Computed band gaps of selected crystals of space group P-43m

For 10 crystals of space group P-43m, the band gaps given here were calculated with PBEsol, using PySCF. All structures used here had first been relaxed with r2SCAN. Unlike the other columns, the mean atomic mass comes from the formula alone and not from the calculations.

```
crystal	band gap (eV)	mean atomic mass (u)
In4Bi3Sb	0.000	151.00
Ge5Sn3	0.000	89.91
Sn7C	0.000	105.37
GaIn3As4	0.000	89.23
Ga4BiP3	0.000	72.60
Ga4SbP3	0.307	61.70
GeSn3C4	1.345	59.60
Ga3BN4	2.482	34.50
GaAl3N4	3.328	25.84
GaB3N4	3.643	19.77
```

For the 3 crystals in the table that contain nitrogen, the mean band gap comes to 3.151 eV. The remaining crystals have a mean of 0.236 eV. Taken as a whole, the table shows a tendency for the band gap to be smaller in crystals whose mean atomic mass is higher.

Calculated with PBEsol, a band gap usually comes out below the measured value.